### Table of volume per atom, lattice parameter c and density for crystals of space group P-31m

None of the numbers below were measured. The volume per atom, lattice parameter c and density of these 8 crystals of space group P-31m were calculated with SCAN+rVV10 in VASP. The mean atomic mass is simply worked out from the formula, not calculated like the other properties.

```
crystal  volume per atom (Å³)  c (Å)  density (g/cm³)  mean atomic mass (u)
InGeTe3                 31.92   7.21              5.9                 114.0
GaGeTe3                 29.86   7.15              5.8                 105.0
ScSiTe3                 30.57   7.15              5.0                  91.2
SrBi2O6                 15.89   5.32              7.0                  66.8
ScSiSe3                 24.54   6.72              4.2                  62.0
Li2HfF6                 10.46   4.58              5.4                  34.0
ScSiS3                  21.39   6.42              2.6                  33.8
Li2NbF6                 10.36   4.57              3.9                  24.5
```

InGeTe3 has the largest volume per atom in the table, at 31.92 Å³, and Li2NbF6 the smallest, at 10.36 Å³. A larger volume per atom mostly comes with a larger lattice parameter c. The series ScSiS3 21.39 Å³, ScSiSe3 24.54 Å³, ScSiTe3 30.57 Å³ changes just one element, moving down a group, and the volume per atom increases at every step. Averaged over the 3 crystals that contain tellurium, the volume per atom is 30.78 Å³. Averaged over all the others, it is 16.53 Å³.